Here we list minimum direct gap and effective hole mass for 16 crystals of three elements. The calculations used PW91 and were run in GPAW.

```json
[
  {"crystal": "SrPbF4", "structure": "R-3m", "minimum direct gap (eV)": 5.0, "hole mass (mₑ)": 5.13},
  {"crystal": "CsLi3S2", "structure": "P-3m1", "minimum direct gap (eV)": 2.9, "hole mass (mₑ)": 2.70},
  {"crystal": "BaMgS2", "structure": "R-3m", "minimum direct gap (eV)": 2.6, "hole mass (mₑ)": 0.46},
  {"crystal": "Ba2SrO3", "structure": "P-3m1", "minimum direct gap (eV)": 2.5, "hole mass (mₑ)": 1.33},
  {"crystal": "ScInN2", "structure": "R-3m", "minimum direct gap (eV)": 2.4, "hole mass (mₑ)": 0.42},
  {"crystal": "HfSnO4", "structure": "Cmmm", "minimum direct gap (eV)": 2.2, "hole mass (mₑ)": 1.75},
  {"crystal": "LiCuCl2", "structure": "R-3m", "minimum direct gap (eV)": 2.0, "hole mass (mₑ)": 2.00},
  {"crystal": "HfGeO4", "structure": "Cmmm", "minimum direct gap (eV)": 1.4, "hole mass (mₑ)": 1.76},
  {"crystal": "AlIn2P3", "structure": "I-4m2", "minimum direct gap (eV)": 1.1, "hole mass (mₑ)": 0.20},
  {"crystal": "HfSiC2", "structure": "P3m1", "minimum direct gap (eV)": 1.0, "hole mass (mₑ)": 0.88},
  {"crystal": "GaBP2", "structure": "P3m1", "minimum direct gap (eV)": 0.9, "hole mass (mₑ)": 0.32},
  {"crystal": "GaInP2", "structure": "R3m", "minimum direct gap (eV)": 0.5, "hole mass (mₑ)": 0.13},
  {"crystal": "Ga4As3P", "structure": "Pc", "minimum direct gap (eV)": 0.4, "hole mass (mₑ)": 0.07},
  {"crystal": "Zn3CdO4", "structure": "Amm2", "minimum direct gap (eV)": 0.4, "hole mass (mₑ)": 0.25},
  {"crystal": "Ga4As3P", "structure": "P3m1", "minimum direct gap (eV)": 0.4, "hole mass (mₑ)": 0.08},
  {"crystal": "GaBP2", "structure": "P-4m2", "minimum direct gap (eV)": 0.3, "hole mass (mₑ)": 0.26}
]
```

Among these crystals, the effective hole mass of SrPbF4 is largest, at 5.13 mₑ. The effective hole mass of Ga4As3P (Pc) is smallest, at 0.07 mₑ. As a rule of thumb, a larger minimum direct gap comes with a larger effective hole mass in this table. Some crystals do not follow it. The trend does not hold for BaMgS2 and LiCuCl2. Minimum direct gap: 2.6 eV for BaMgS2, 2.0 eV for LiCuCl2. Effective hole mass: 0.46 mₑ for BaMgS2, 2.00 mₑ for LiCuCl2. So BaMgS2 has the larger minimum direct gap, but its effective hole mass is smaller. 6 crystals in the table contain phosphorus. Their mean effective hole mass is 0.18 mₑ, against 1.67 mₑ for the rest.